The table lists the work function, surface energy and mean nearest-neighbour distance of 12 films with (11-20) faces, all calculated with LDA in CP2K.

| crystal | crystal structure | film | work function (eV) | surface energy (J/m²) | mean nearest-neighbour distance (Å) |
|---|---|---|---|---|---|
| Al2CS(11-20) | R3m | 5.2 Å | 4.37 | 1.603 | 1.9678 |
| NiCuSb2(11-20) | P-3m1 | 14.2 Å | 4.79 | 1.048 | 2.5092 |
| NiCu(11-20) | R-3m | 5.0 Å | 4.86 | 2.668 | 2.3673 |
| CoNiSi4(11-20) | R-3m | 3.8 Å | 4.85 | 1.879 | 2.2621 |
| AlCu(11-20) | R-3m | 8.2 Å | 4.61 | 1.419 | 2.5025 |
| Al2GaNi2(11-20) | P3m1 | 4.0 Å | 4.68 | 1.910 | 2.3780 |
| ScSe(11-20) | NiAs type | 3.7 Å | 4.02 | 0.841 | 2.5908 |
| Ni2AsP(11-20) | P-6m2 | 8.7 Å | 5.13 | 1.382 | 2.2391 |
| Al(11-20) | hcp | 8.5 Å | 4.09 | 1.073 | 2.7042 |
| MoP(11-20) | WC type | 6.4 Å | 4.96 | 2.884 | 2.3822 |
| NiGe(11-20) | R-3m | 8.4 Å | 4.59 | 1.022 | 2.3546 |
| Al2In(11-20) | CdI2 type | 7.5 Å | 4.04 | 0.622 | 2.7821 |

Sorting the table by work function shows the surface energy increasing for the most part. An exception is NiCuSb2(11-20): its work function is larger than that of Al2CS(11-20) (4.79 eV against 4.37 eV), yet its surface energy is lower (1.048 J/m² against 1.603 J/m²). A mean work function of 4.82 eV is found for the 6 crystals that contain nickel, and of 4.35 eV for the rest.